Densities of states near the Fermi level of crystals of three elements

For 17 crystals of three elements we calculated the densities of states near the Fermi level with revPBE, using FLEUR MaX-R8.1, and collected the results in the table below. The structures used here are not relaxed with the same method. They were relaxed earlier with r2SCAN. Unlike the other columns, the mean atomic mass does not come from the calculations but from the formula of each crystal.

| crystal | structure | DOS within 0.2 eV of the Fermi level (states/eV per atom) | mean atomic mass (u) |
|---|---|---|---|
| VPdGe | P4/nmm | 0.97 | 76.7 |
| TaPdGe | P4/nmm | 0.66 | 120.0 |
| ScGaAu | P6_3mc | 0.57 | 103.9 |
| ScAlAu | P6_3mc | 0.56 | 89.6 |
| LaPd2Ge2 | I4/mmm | 0.55 | 99.4 |
| GaAlAs2 | R-3m | 0.51 | 61.6 |
| SrCu2Sb2 | P-3m1 | 0.50 | 91.6 |
| InCuSn2 | P-6m2 | 0.42 | 103.9 |
| Au3PdSn | P3m1 | 0.42 | 163.2 |
| InAu3Pd | P3m1 | 0.36 | 162.4 |
| TaInS2 | P-6m2 | 0.35 | 90.0 |
| InCuAu2 | P-6m2 | 0.29 | 143.1 |
| Pd2GeSn | Pmn2_1 | 0.25 | 101.0 |
| Al2SnC2 | P-3m1 | 0.24 | 39.3 |
| Al2PbC2 | P-3m1 | 0.23 | 57.0 |
| SrZn2Ge2 | I4/mmm | 0.22 | 72.7 |
| SrZn2Sb2 | P-3m1 | 0.03 | 92.4 |

The mean atomic mass and the density of states near the Fermi level do not follow each other in any clear way here. Averaging the density of states near the Fermi level over the 3 crystals that contain strontium gives 0.25 states/eV per atom. The same average over the other crystals gives 0.46 states/eV per atom.